For 19 crystals of four elements, the mean nearest-neighbour distance and density given in the table were obtained from GFN1-xTB calculations performed with tblite. The mean atomic mass given in the table follows from the composition alone and does not depend on the calculations.

| crystal | structure | mean nearest-neighbour distance (Å) | mean atomic mass (u) | density (g/cm³) |
|---|---|---|---|---|
| In5SbAs3P | Cm | 2.63 | 95 | 5.473 |
| In4SbAsP2 | C2 | 2.62 | 90 | 5.210 |
| TaWMo2Se8 | P3m1 | 2.56 | 99 | 8.499 |
| NbWMo2Se8 | P3m1 | 2.55 | 92 | 8.006 |
| AlGa3SbAs3 | Amm2 | 2.50 | 73 | 4.909 |
| Al4GaBiAs4 | R3m | 2.49 | 69 | 4.630 |
| Al3In5AsP7 | Cm | 2.47 | 59 | 4.032 |
| In5AsP3N | Cc | 2.45 | 76 | 5.102 |
| Al3GaSbAs3 | Ima2 | 2.44 | 62 | 4.443 |
| AlGa2InP4 | P222 | 2.42 | 51 | 3.668 |
| Al3Ga3As4P2 | P-4m2 | 2.42 | 54 | 4.028 |
| Al3In2As2P3 | Cm | 2.41 | 55 | 3.958 |
| Al4GaAsP4 | R3m | 2.40 | 38 | 2.890 |
| Al8SbAsP6 | R3m | 2.39 | 37 | 2.826 |
| Al3GaAs2P2 | R3m | 2.39 | 45 | 3.450 |
| Si8GeSn6C | Amm2 | 2.34 | 64 | 4.550 |
| Al4Ga2As5N | P3m1 | 2.31 | 53 | 4.269 |
| Si6Ge4SnC | Cm | 2.31 | 49 | 3.877 |
| Al4InAs4N | R3m | 2.29 | 54 | 4.326 |

Across the table, the mean nearest-neighbour distance generally follows the mean atomic mass: where the mean atomic mass is higher, the mean nearest-neighbour distance is usually larger too. For Si8GeSn6C and AlGa2InP4 the tendency does not hold. With 64 u, the mean atomic mass of Si8GeSn6C is higher than the 51 u of AlGa2InP4, yet its mean nearest-neighbour distance, 2.34 Å, is smaller than 2.42 Å. Among the crystals in the table, In5SbAs3P has the largest mean nearest-neighbour distance (2.63 Å), whereas Al4InAs4N has the smallest (2.29 Å).